### Films that contain gallium, band gap and electron affinity

The table holds 10 films that contain gallium with their band gap and electron affinity, all calculated with PBE0@PBE using GPAW 26.7.0. I used structures relaxed beforehand with r2SCAN.

```
crystal            crystal structure    film  band gap (eV)  electron affinity (eV)
AgGaS2(110)                    I-42d  10.0 Å           3.56                    3.64
GaN(110)                 zinc blende   8.0 Å           3.43                    3.52
Al2GaInN4(010)                    Cm   8.1 Å           3.38                    3.30
GaInP2(11-20)                    R3m   4.0 Å           3.31                    3.01
Ga3AlAs4(11-20)                 P3m1   4.0 Å           3.27                    3.09
Al2GaAs3(11-20)                 P3m1   4.0 Å           3.25                    3.05
GaAs(11-20)                 wurtzite   4.1 Å           3.21                    3.08
Al2GaInSbAs3(010)                 Cm   6.2 Å           1.56                    4.22
CaGaGeH(11-20)                  P3m1   6.2 Å           1.41                    3.18
GaB2As3(100)                    Imm2   5.4 Å           1.22                    4.79
```

I find no clear relation between the band gap and the electron affinity in this table. Of all rows, GaB2As3(100) shows the largest electron affinity, at 4.79 eV. The smallest electron affinity belongs to GaInP2(11-20), at 3.01 eV.